Work function and net spin moment per atom for a set of films that contain vanadium

The table lists the work function and net spin moment per atom of 17 films that contain vanadium, calculated with PBEsol in VASP 6.6.1.

\begin{tabular}{lrrrr}
\hline
crystal & crystal structure & film & work function (eV) & net moment per atom (μB) \\
\hline
VSi2(0001) & P6\_422 & 12.6 Å & 4.19 & 0.146 \\
HfTa2V2Si4(001) & – & 13 Å, V at the surface & 5.10 & 0.189 \\
VO2(010) & Pnma & 3.8 Å & 4.92 & 0.333 \\
V2Te2S(11-20) & P-6m2 & 7.5 Å & 4.92 & 0.105 \\
ZrVSe4(010) & Pc & 19.0 Å & 5.21 & 0.168 \\
VMnAs(100) & P4/nmm & 3.6 Å & 4.07 & 0.847 \\
VPt3(111) & Cu3Au type & 6.7 Å & 5.36 & 0.209 \\
V3Mo3Se2O10(010) & – & 10 Å, Se at the surface & 4.96 & 0.102 \\
VCo2Si3(111) & – & 12 Å, V at the surface & 3.48 & 0.033 \\
TaVO4(010) & Cmmm & 10.0 Å & 4.77 & 0.310 \\
Hf3V2Ni5Si5(110) & – & 10 Å, V at the surface & 4.68 & 0.134 \\
VCo2Sn(110) & Heusler & 4.2 Å & 4.69 & 0.000 \\
Li2VMoO4(010) & C2/m & 6.9 Å & 3.21 & 0.046 \\
VNiSi(110) & half-Heusler & 7.7 Å & 4.87 & 0.000 \\
V2PtIr(110) & – & 8 Å, Pt at the surface & 4.89 & 0.120 \\
TiVO4(100) & Pmn2\_1 & 3.7 Å & 4.57 & 0.167 \\
V3CuRu2(110) & – & 13 Å, Cu at the surface & 4.47 & 0.241 \\
\hline
\end{tabular}

The largest work function belongs to VPt3(111), at 5.36 eV, and the smallest work function to Li2VMoO4(010), at 3.21 eV. No clear link between net spin moment per atom and work function appears in these data.